Below are calculated values of volume per atom and formation energy for 14 crystals that contain lead. The calculations used PBEsol in VASP 6.6.1. The mean atomic mass is given for reference. It follows from the formula alone.

```
crystal             volume per atom (Å³)  formation energy (eV/atom)  mean atomic mass (u)
Y2SnPbO6 (R-3)                      15.3                       -2.50                 59.97
Ti2GePbO6 (P4/mmm)                  11.7                       -2.25                 47.16
BaRu2PbO6 (I-42m)                   12.4                       -1.44                 64.27
LiInPb2O6 (P-31m)                   13.1                       -1.19                 63.22
HfSnPb2S6 (Amm2)                    25.0                       -0.64                 90.40
Pb3SeS2 (P-3m1)                     26.6                       -0.55                127.45
Cd5PbSe3S3 (Cm)                     27.7                       -0.52                 91.86
ZnPb4TeSe4 (P3m1)                   28.9                       -0.49                133.77
Sn3PbS8 (Cmmm)                      24.0                       -0.15                 68.32
SrMnPbBi (I4/mmm)                   28.5                       -0.13                139.68
Cu2HgPbTe4 (I-42m)                  30.3                       -0.07                130.66
Pb5Bi (R32)                         30.0                       -0.01                207.50
Si3Ge4Pb (Pmm2)                     23.3                        0.13                 72.75
SiSn2Pb (Pmm2)                      32.1                        0.23                118.18
```

Sorting by volume per atom roughly sorts by mean atomic mass in the same direction. The match is not exact. SiSn2Pb has a larger volume per atom than SrMnPbBi, at 32.1 Å³ against 28.5 Å³. Yet its mean atomic mass is lower, at 118.18 u against 139.68 u. One more exception comes from Y2SnPbO6 and BaRu2PbO6. Although the volume per atom of Y2SnPbO6 is larger at 15.3 Å³, compared with 12.4 Å³ for BaRu2PbO6, the mean atomic mass of Y2SnPbO6 is lower at 59.97 u, compared with 64.27 u for BaRu2PbO6. The volume per atom is largest for SiSn2Pb, with 32.1 Å³. It is smallest for Ti2GePbO6, with 11.7 Å³. Cu2HgPbTe4 and Pb5Bi have nearly the same volume per atom, at 30.3 Å³ and 30.0 Å³. Their mean atomic mass differs clearly, at 130.66 u and 207.50 u. Some of these crystals exist only on paper. The calculations do not tell which of them can be made.